# Crystals of two elements: maximum zone-centre phonon frequency without LO shift and basal-plane phonon-limited resistivity at 300 K

Calculations with PBEsol, performed in the unnamed plane-wave code, provide the maximum zone-centre phonon frequency without LO shift and basal-plane phonon-limited resistivity at 300 K of 17 crystals of two elements, which are shown in the table.

| crystal | max. phonon at Γ, no LO shift (cm⁻¹) | basal-plane phonon-limited resistivity at 300 K (μΩ cm) |
|---|---|---|
| BaLi5 (P6/mmm) | 325.88 | 78.09 |
| ZrH2 (I4/mmm) | 1303.97 | 12.88 |
| V3Mo2 (R-3m) | 276.92 | 11.67 |
| TiCu2 (P6/mmm) | 248.92 | 28.27 |
| WMo2 (I4/mmm) | 258.69 | 5.68 |
| Nb7V (I4/mmm) | 228.98 | 25.14 |
| CuPt (WC type) | 241.62 | 3.52 |
| ZnPt (WC type) | 237.85 | 6.77 |
| Al5Cu (I4/mcm) | 371.58 | 11.47 |
| Nb2P3 (P-6m2) | 533.53 | 49.66 |
| LiPt (WC type) | 436.08 | 3.25 |
| In3Ni2 (P-3m1) | 211.41 | 6.42 |
| AlRu (WC type) | 392.64 | 21.22 |
| NbPt3 (P6_3/mmc) | 189.77 | 39.87 |
| Ti3Mo2 (R-3m) | 251.67 | 58.99 |
| Ti4Al3 (P6/mmm) | 499.73 | 34.31 |
| NbMo2 (I4/mmm) | 261.44 | 4.51 |

Knowing the basal-plane phonon-limited resistivity at 300 K of a crystal in this table does not allow a reliable guess at its maximum zone-centre phonon frequency without LO shift. Of the crystals listed, 3 contain titanium. Their mean basal-plane phonon-limited resistivity at 300 K is 40.52 μΩ cm, while the mean for all others is 20.01 μΩ cm. Among the crystals in the table, BaLi5 has the highest basal-plane phonon-limited resistivity at 300 K, at 78.09 μΩ cm, and LiPt the lowest, at 3.25 μΩ cm.